Calculated longitudinal speed of sound and shear modulus for crystals that contain gallium

The longitudinal speed of sound and shear modulus tabulated here were calculated for 13 crystals that contain gallium. The calculations used MACE-MPA-0 and were run in MACE. The mean atomic mass is not a calculated result but follows directly from the chemical formula.

| crystal | mean atomic mass (u) | longitudinal speed of sound (km/s) | shear modulus (GPa) |
|---|---|---|---|
| Sc5GaN6 (P-3m1) | 31.55 | 9.0 | 137 |
| NbGaCo2 (P4/mmm) | 70.12 | 5.6 | 69 |
| Be2Al3GaO8 (Pm) | 21.19 | 8.6 | 63 |
| YGaO3 (R3c) | 41.33 | 5.9 | 61 |
| GaInO3 (C2/m) | 46.51 | 5.7 | 54 |
| GaIn5N6 (Pmm2) | 60.66 | 5.4 | 52 |
| ZnGaIn3CdO8 (R3m) | 51.43 | 5.5 | 49 |
| ZnGa2In2CdO8 (Pm) | 48.20 | 5.7 | 47 |
| Mg6ScAl2GaO12 (Pm) | 23.02 | 7.6 | 36 |
| Al2GaIn3As6 (P-4m2) | 76.47 | 4.4 | 26 |
| Ga2In3Sb4As (R3m) | 104.59 | 3.6 | 20 |
| AlGa (R-3m) | 48.35 | 4.5 | 16 |
| GaCd2AgSe4 (I-42m) | 89.79 | 3.4 | 14 |

On balance, a higher longitudinal speed of sound goes with a higher shear modulus in this set. Mg6ScAl2GaO12 and NbGaCo2 illustrate an exception: the longitudinal speed of sound of Mg6ScAl2GaO12 (7.6 km/s) is higher than that of NbGaCo2 (5.6 km/s), but the shear modulus of Mg6ScAl2GaO12 (36 GPa) is lower than that of NbGaCo2 (69 GPa). At 137 GPa, the shear modulus of Sc5GaN6 exceeds that of every other entry, and at 14 GPa, the shear modulus of GaCd2AgSe4 is below all the rest.